For 12 crystals that contain tellurium, we calculate the density, Young's modulus and mean nearest-neighbour distance with PET-OMat-S+D3(BJ), running the calculations in UPET 0.3.1, and collect the results in the table below.

| crystal | structure | density (g/cm³) | Young's modulus (GPa) | mean nearest-neighbour distance (Å) |
|---|---|---|---|---|
| IrSbTe | Pca2_1 | 11.15 | 209 | 2.65 |
| BiSb3Te6 | R-3m | 6.84 | 41 | 3.04 |
| In2Cu2TeSeS2 | P1 | 5.48 | 55 | 2.39 |
| Bi2Sb2TeSe3S2 | Cm | 6.59 | 43 | 2.79 |
| Bi3SbTe6 | C2/m | 7.54 | 46 | 3.05 |
| Mg6TeS5 | C2 | 2.53 | 45 | 2.46 |
| In2CuAsTe2 | I-4m2 | 5.87 | 52 | 2.61 |
| W2TeSe3 | P2_1/m | 9.51 | 82 | 2.57 |
| AlGaIn2Te4 | P3m1 | 5.36 | 38 | 2.70 |
| In8Te3Se3S2 | P3m1 | 5.40 | 35 | 2.71 |
| W3MoTe2Se6 | Pm | 8.97 | 80 | 2.56 |
| BiSb7Te12 | R3m | 6.68 | 39 | 3.02 |

Crystals with a higher density mostly have a higher Young's modulus as well. Compare BiSb3Te6 with In2Cu2TeSeS2. The density is higher for BiSb3Te6, 6.84 g/cm³ against 5.48 g/cm³, and still the Young's modulus of BiSb3Te6 is lower: 41 GPa against 55 GPa. Between In8Te3Se3S2, at 35 GPa, and IrSbTe, at 209 GPa, lie the Young's moduli of all the other crystals.